The formation energy and mean nearest-neighbour distance of crystals with the Heusler structure that contain silver from calculations

The table lists the formation energy and mean nearest-neighbour distance of 8 crystals with the Heusler structure that contain silver. We calculate all values with LDA in GPAW 26.7.0.

| crystal | formation energy (eV/atom) | mean nearest-neighbour distance (Å) |
|---|---|---|
| Y2AgAu | -0.660 | 3.050 |
| Ca2AgAu | -0.575 | 3.070 |
| ScAlAg2 | -0.405 | 2.788 |
| ScInAg2 | -0.401 | 2.854 |
| ScGaAg2 | -0.375 | 2.778 |
| MgScAg2 | -0.335 | 2.842 |
| AlNi2Ag | -0.226 | 2.514 |
| Ni2AgSn | -0.101 | 2.605 |

As a rule, the table shows a lower formation energy for crystals whose mean nearest-neighbour distance is larger. The trend breaks for Ca2AgAu and Y2AgAu. Although the mean nearest-neighbour distance of Ca2AgAu is larger (3.070 Å, compared with 3.050 Å for Y2AgAu), the formation energy of Ca2AgAu is higher (-0.575 eV/atom, compared with -0.660 eV/atom).

Here only one element changes, each time to the one below it in the same group, and the mean nearest-neighbour distance goes up at some steps and down at others (ScAlAg2 2.788 Å, ScGaAg2 2.778 Å, ScInAg2 2.854 Å). The mean nearest-neighbour distance ranges from 2.514 Å for AlNi2Ag up to 3.070 Å for Ca2AgAu.